**Crystals of space group I4/mmm that contain silicon: c-axis Drude plasma energy and mean nearest-neighbour distance**

The table below lists the c-axis Drude plasma energy and mean nearest-neighbour distance of 10 crystals of space group I4/mmm that contain silicon, all calculated with PBE in VASP 6.6.1.

```
crystal   c-axis Drude plasma energy (eV)  mean nearest-neighbour distance (Å)
LaNi2Si2                            5.207                                 2.52
LaPd2Si2                            6.149                                 2.62
Sc2Si2B                             4.972                                 2.21
YCo2Si2                             4.687                                 2.42
LaFe2Si2                            4.453                                 2.47
ScCo2Si2                            4.781                                 2.38
LaAu2Si2                            4.883                                 2.65
LaCo2Si2                            5.003                                 2.46
LaOs2Si2                            5.352                                 2.59
HfNi2Si2                            6.423                                 2.39
```

The mean nearest-neighbour distance spans from 2.21 Å for Sc2Si2B to 2.65 Å for LaAu2Si2. The c-axis Drude plasma energy does not follow the mean nearest-neighbour distance in any obvious direction for this set. Replacing one element by heavier members of its group, ScCo2Si2 2.38 Å, YCo2Si2 2.42 Å, LaCo2Si2 2.46 Å, raises the mean nearest-neighbour distance each time. Compare ScCo2Si2 and HfNi2Si2. Their mean nearest-neighbour distances are close, at 2.38 Å and 2.39 Å, while the c-axis Drude plasma energy is 4.781 eV for ScCo2Si2 and 6.423 eV for HfNi2Si2.